## Calculated band gap, minimum optical phonon frequency, formation energy and volume per atom of crystals of space group I-4m2 that contain phosphorus

This table gives 16 crystals of space group I-4m2 that contain phosphorus and their band gap, minimum optical phonon frequency, formation energy and volume per atom. All values come from PBEsol calculations run in the unnamed code.

| crystal | band gap (eV) | min. optical phonon at Γ (cm⁻¹) | formation energy (eV/atom) | volume per atom (Å³) |
|---|---|---|---|---|
| Y2CuPSe2 | 0.59 | 20.3 | -1.01 | 27.247 |
| CaZnNiP2 | 0.00 | 69.4 | -0.66 | 15.451 |
| Al2CuPSe2 | 0.92 | 64.1 | -0.59 | 20.993 |
| Ga2CuPS2 | 0.42 | 77.3 | -0.53 | 18.905 |
| Al5As2P3 | 1.31 | 79.4 | -0.52 | 21.379 |
| AlGa4P5 | 1.44 | 76.1 | -0.44 | 20.187 |
| Ga2CuPSe2 | 0.16 | 59.9 | -0.43 | 21.006 |
| Al2InAs2P | 1.18 | 62.3 | -0.38 | 23.589 |
| AlGa2In2P5 | 1.32 | 57.5 | -0.34 | 22.169 |
| Al2In3P5 | 1.21 | 55.6 | -0.34 | 23.283 |
| Ga2InP3 | 1.14 | 71.9 | -0.32 | 21.780 |
| Ga3In2P5 | 1.04 | 57.3 | -0.31 | 22.125 |
| AlIn4As3P2 | 0.37 | 44.7 | -0.24 | 25.898 |
| In5As2P3 | 0.15 | 44.1 | -0.20 | 26.477 |
| In5Sb2P3 | 0.00 | 33.8 | -0.11 | 28.835 |
| In5Bi2P3 | 0.00 | 21.1 | -0.03 | 29.903 |

The volume per atom and the minimum optical phonon frequency tend to move in opposite directions. A larger volume per atom usually goes with a lower minimum optical phonon frequency. Al5As2P3 and CaZnNiP2 are an exception. Al5As2P3 has the larger volume per atom (21.379 Å³ against 15.451 Å³). Yet its minimum optical phonon frequency is higher, at 79.4 cm⁻¹ against 69.4 cm⁻¹.

The 9 crystals that contain indium have a mean volume per atom of 24.895 Å³. The others have a mean of 20.738 Å³. Of the crystals in the table, In5Bi2P3 has the largest volume per atom, at 29.903 Å³. CaZnNiP2 has the smallest, at 15.451 Å³. Band gaps calculated with PBEsol are usually smaller than measured ones.